### The bulk modulus, Debye temperature and Poisson's ratio of crystals that contain ruthenium

Here are the bulk modulus, Debye temperature and Poisson's ratio I calculated for 18 crystals that contain ruthenium, using PET-MAD-S 1.6 as implemented in UPET 0.3.1.

| crystal | bulk modulus (GPa) | elastic Debye temperature (K) | Poisson's ratio |
|---|---|---|---|
| Al4Co3Ru (Im-3m) | 189 | 658 | 0.2020 |
| Ru2SnSeS2 (Pc) | 120 | 424 | 0.2239 |
| Al2CoRu (Heusler) | 199 | 600 | 0.2372 |
| Al4Rh3Ru (Im-3m) | 185 | 526 | 0.2419 |
| ZrHfTiRuN4 (Pm) | 251 | 567 | 0.2775 |
| PtRu7 (Fmm2) | 268 | 443 | 0.2786 |
| AlRu3 (Immm) | 244 | 488 | 0.2816 |
| RuGe2 (I4/mcm) | 133 | 357 | 0.2946 |
| Ta4RuOs3 (C2) | 204 | 297 | 0.3040 |
| Ta4Ru3Os (C2) | 210 | 323 | 0.3048 |
| Ru2SiGe (P2_1) | 156 | 382 | 0.3068 |
| AlRu (P2_13) | 186 | 453 | 0.3078 |
| ZrRu (CsCl type) | 141 | 334 | 0.3081 |
| PdRuSiGe (P2_1) | 181 | 394 | 0.3195 |
| NbAlRu (Amm2) | 183 | 405 | 0.3259 |
| Ti2RuWO8 (Cm) | 165 | 484 | 0.3268 |
| ZrNbRuC (P-6m2) | 210 | 401 | 0.3452 |
| Ta3NbRu4 (I4/mmm) | 200 | 257 | 0.3844 |

PtRu7 comes out with the highest bulk modulus in the table (268 GPa), and Ru2SnSeS2 with the lowest bulk modulus (120 GPa). The Debye temperature and the bulk modulus do not seem to be connected in any obvious way here. AlRu3 and Ti2RuWO8 have nearly the same Debye temperature, 488 K and 484 K, yet their bulk moduli differ clearly, at 244 GPa and 165 GPa. The 3 crystals that contain germanium have a mean bulk modulus of 157 GPa, while the others average 197 GPa.